This table collects our EAM results for the change in volume per atom and distance to the site's neighbours of 6 point defects in crystals that contain cobalt. We run all calculations in LAMMPS.

| crystal | crystal structure | defect | change in volume (%) | mean distance to neighbours (Å) |
|---|---|---|---|---|
| CoPd | P3m1 | 25% Fe | 0.31 | 2.6648 |
| Fe2Co3Pt3 | P-4m2 | 25% Cu | -0.02 | 2.5796 |
| Co3Ni3Pt2 | P-4m2 | 8.33% Cu, +0.8% biaxial strain in the (001) plane | 0.07 | 2.5542 |
| Co2NiPt | P3m1 | 11.1% Fe | -1.07 | 2.5530 |
| FeCo | CsCl type | 12.5% Pd | 1.83 | 2.5075 |
| CoNi2 | I4/mmm | Fe-doped, cell of 27 atoms | 0.09 | 2.4952 |

- No clear tendency connects change in volume per atom and distance to the site's neighbours in the table.
- The 3 crystals that contain platinum have a mean change in volume per atom of -0.34 %, the others one of 0.74 %.
- The change in volume per atom ranges from -1.07 % for Co2NiPt with 11.1% Fe to 1.83 % for FeCo with 12.5% Pd.